# Table of band gaps: crystals of three elements

This table holds calculated band gaps for 19 crystals of three elements. The method is PBE0, and the program is PySCF. Structures were relaxed beforehand with PBE+D3(BJ). Mean atomic mass comes from the formula, not from the calculations.

```json
[
  {"crystal": "BiTeCl (P6_3mc)", "mean atomic mass (u)": 124.0, "band gap (eV)": 2.4},
  {"crystal": "PtSeS (P3m1)", "mean atomic mass (u)": 102.0, "band gap (eV)": 1.1},
  {"crystal": "MoSeS (P-3m1)", "mean atomic mass (u)": 69.0, "band gap (eV)": 1.8},
  {"crystal": "Cd2PI (R3m)", "mean atomic mass (u)": 95.7, "band gap (eV)": 1.5},
  {"crystal": "AsPI6 (R3)", "mean atomic mass (u)": 108.4, "band gap (eV)": 3.2},
  {"crystal": "Sn2SeS3 (P3m1)", "mean atomic mass (u)": 68.8, "band gap (eV)": 1.9},
  {"crystal": "W2Se3S (P3m1)", "mean atomic mass (u)": 106.1, "band gap (eV)": 1.9},
  {"crystal": "WTeS (R3m)", "mean atomic mass (u)": 114.5, "band gap (eV)": 1.5},
  {"crystal": "AlBN2 (P-6m2)", "mean atomic mass (u)": 16.5, "band gap (eV)": 4.2},
  {"crystal": "PtSnS4 (P3m1)", "mean atomic mass (u)": 73.7, "band gap (eV)": 2.1},
  {"crystal": "BiSbBr6 (C2)", "mean atomic mass (u)": 101.3, "band gap (eV)": 3.6},
  {"crystal": "LaAsI6 (R3)", "mean atomic mass (u)": 121.9, "band gap (eV)": 3.9},
  {"crystal": "WTeS (P-3m1)", "mean atomic mass (u)": 114.5, "band gap (eV)": 1.3},
  {"crystal": "MoTeS (R3m)", "mean atomic mass (u)": 85.2, "band gap (eV)": 1.4},
  {"crystal": "Mo2TeSe3 (P3m1)", "mean atomic mass (u)": 92.7, "band gap (eV)": 1.7},
  {"crystal": "Cd2AsI (R3m)", "mean atomic mass (u)": 106.7, "band gap (eV)": 1.1},
  {"crystal": "VBiC2 (P6_3mc)", "mean atomic mass (u)": 71.0, "band gap (eV)": 1.1},
  {"crystal": "W2SeS3 (P3m1)", "mean atomic mass (u)": 90.5, "band gap (eV)": 2.0},
  {"crystal": "Cd2AsBr (R3m)", "mean atomic mass (u)": 94.9, "band gap (eV)": 0.3}
]
```

The band gap is largest for AlBN2, at 4.2 eV, and smallest for Cd2AsBr, at 0.3 eV. Sorting by band gap leaves the mean atomic mass without a clear pattern. For the 3 crystals that contain cadmium, the mean band gap comes to 1.0 eV. The remaining crystals give 2.2 eV.